Table of band gap, volume per atom and density for crystals of space group Cm that contain indium

For 10 crystals of space group Cm that contain indium, the table gives the band gap, volume per atom and density as calculated with PW91 in SIESTA 5.4.2. Only the mean atomic mass is taken directly from the formula.

```
crystal      band gap (eV)  mean atomic mass (u)  volume per atom (Å³)  density (g/cm³)
La6MgIn               0.00                   122                  33.9            5.951
In4As3P               0.00                    89                  29.0            5.115
Al4In2As5P            1.11                    62                  25.1            4.095
Al2In2AsP3            1.02                    56                  24.6            3.817
Al2GaInAsP3           1.13                    51                  23.2            3.643
Ga2InN3               0.51                    49                  13.3            6.179
ScIn3O6               1.38                    49                  13.5            5.956
ScAlIn2O6             2.03                    40                  12.3            5.376
AlInO3                1.79                    38                  11.6            5.449
Al2GaInO6             2.24                    33                  11.2            4.952
```

Where the band gap is larger, the mean atomic mass is mostly lower. A counterexample is Al4In2As5P, whose band gap of 1.11 eV is larger than the 0.51 eV of Ga2InN3, while its mean atomic mass, 62 u, is higher than the 49 u found for Ga2InN3. Measured band gaps are usually larger than those obtained with PW91.